This table covers 10 point defects in crystals that contain oxygen. Its columns show the gap between filled and empty levels and change in volume per atom. Each value is the result of a calculation with PBEsol, done in the unnamed code.

```
crystal   crystal structure                      defect  gap between filled and empty levels (eV)  change in volume (%)
LuYGa2O6               Imm2                    8.33% Cl                                      0.00                11.128
Bi2SiO5              Cmc2_1   S-doped, cell of 32 atoms                                      2.42                 3.785
SrBi2O6               P-31m   S-doped, cell of 27 atoms                                      0.69                 3.123
SiO2                  I-42d  Ge-doped, cell of 24 atoms                                      1.38                 1.958
Sr2GeO4                Ama2  Ba-doped, cell of 28 atoms                                      3.30                 1.924
Sc2Ge2O7               C2/m  Sn-doped, cell of 33 atoms                                      3.91                 1.852
GaAgO2               Pna2_1  Ge-doped, cell of 32 atoms                                      0.00                 0.730
HfGeO4               P6_3mc   H-doped, cell of 36 atoms                                      0.70                 0.670
Nb2O5                  C2/c  Au-doped, cell of 42 atoms                                      1.42                −0.728
SnSiO4                 Cmmm  Al-doped, cell of 48 atoms                                      0.00                −1.681
```

Compare Ge-doped SiO2 and Ba-doped Sr2GeO4. Their change in volume per atom barely differs: 1.958 % against 1.924 %. Their gap between filled and empty levels does: 1.38 eV against 3.30 eV. The change in volume per atom and the gap between filled and empty levels show no clear link in this table. Split the table in two. The 3 crystals that contain germanium average 2.64 eV in gap between filled and empty levels, the rest 0.84 eV.